## A table of formation energy, mean nearest-neighbour distance and band gap for crystals of space group P3m1 that contain oxygen

For this table we took 17 crystals of space group P3m1 that contain oxygen and ran PBE calculations in VASP to get their formation energy, mean nearest-neighbour distance and band gap. Mean atomic mass was taken straight from the formula rather than from the calculations.

| crystal | formation energy (eV/atom) | mean atomic mass (u) | mean nearest-neighbour distance (Å) | band gap (eV) |
|---|---|---|---|---|
| GdLuO3 | -3.52 | 76 | 2.26 | 3.2 |
| GaAuO2 | -0.68 | 75 | 1.98 | 0.0 |
| InAgSO | -0.51 | 68 | 2.34 | 0.0 |
| LuInO3 | -2.51 | 68 | 2.20 | 1.8 |
| BaLiLaHf3O9 | -3.28 | 64 | 2.13 | 3.4 |
| La5YO9 | -3.45 | 62 | 2.40 | 3.8 |
| LaLuY2O6 | -3.50 | 59 | 2.31 | 4.0 |
| BaTi3Pb2O9 | -2.58 | 56 | 2.02 | 2.6 |
| Zn2CdSnO4 | -1.13 | 53 | 2.07 | 0.0 |
| Zn3Cd2SnO6 | -1.15 | 53 | 2.07 | 0.0 |
| Rb2Al2BiSbO7 | -2.11 | 51 | 2.01 | 3.3 |
| HfTi2SnO8 | -2.68 | 43 | 1.85 | 3.7 |
| NaGaInCuO4 | -1.31 | 42 | 2.02 | 0.0 |
| Ge3SnO8 | -1.41 | 39 | 1.75 | 1.9 |
| LiYSO | -2.31 | 36 | 2.19 | 2.2 |
| MgGeO2 | -1.66 | 32 | 2.01 | 1.4 |
| SnC3O8 | -0.74 | 24 | 1.37 | 1.3 |

For formation energy, the range ran from -3.52 eV/atom for GdLuO3 up to -0.51 eV/atom for InAgSO. We saw formation energy run against band gap in the main, so that a larger band gap usually went with a lower formation energy. An exception we marked was HfTi2SnO8. Its band gap of 3.7 eV was larger than the 3.2 eV of GdLuO3, but its formation energy of -2.68 eV/atom came out higher than the -3.52 eV/atom of GdLuO3. SnC3O8 and NaGaInCuO4 broke the pattern too: SnC3O8 had the larger band gap, 1.3 eV against 0.0 eV, yet its formation energy was higher, -0.74 eV/atom against -1.31 eV/atom. When we split the table, the 3 crystals that contain lanthanum averaged a formation energy of -3.41 eV/atom and the rest one of -1.74 eV/atom.